Here 9 titanium vacancies are set out with their outward shift of the neighbours and density of states near the Fermi level. None of these figures is measured: each was computed with PBE+D3(BJ) in VASP.

```
crystal    crystal structure                                                                  defect  mean outward shift of neighbours (Å)  DOS within 0.4 eV of the Fermi level (states/eV per atom)
HfTi4Se10              P-3m1                              Ti vacancy (site 2 of 2), cell of 44 atoms                                -0.109                                                        0.4
TiPt2Se6               P-3m1                                            Ti vacancy, cell of 35 atoms                                -0.017                                                        0.3
HfTiSe4                P-3m1                                            Ti vacancy, cell of 23 atoms                                -0.018                                                        0.4
TiSnTeS3                P3m1                                            Ti vacancy, cell of 23 atoms                                -0.045                                                        0.2
TiVS4                  P-3m1  Ti vacancy, −2.4% biaxial strain in the (0001) plane, cell of 23 atoms                                -0.051                                                        0.6
TiTeSe                 P-3m1    Ti vacancy, +1% biaxial strain in the (0001) plane, cell of 23 atoms                                -0.083                                                        0.6
LiTi3S6                P-3m1                              Ti vacancy (site 1 of 2), cell of 29 atoms                                -0.025                                                        0.6
TiSnTe2S2               P3m1                                            Ti vacancy, cell of 23 atoms                                -0.013                                                        0.5
LiTi3Se6               P-3m1                              Ti vacancy (site 1 of 2), cell of 29 atoms                                -0.065                                                        0.4
```

The largest outward shift of the neighbours in the table belongs to the Ti vacancy in TiSnTe2S2, at -0.013 Å, and the smallest to the Ti vacancy in HfTi4Se10, at -0.109 Å. The density of states near the Fermi level does not follow the outward shift of the neighbours in any obvious way here.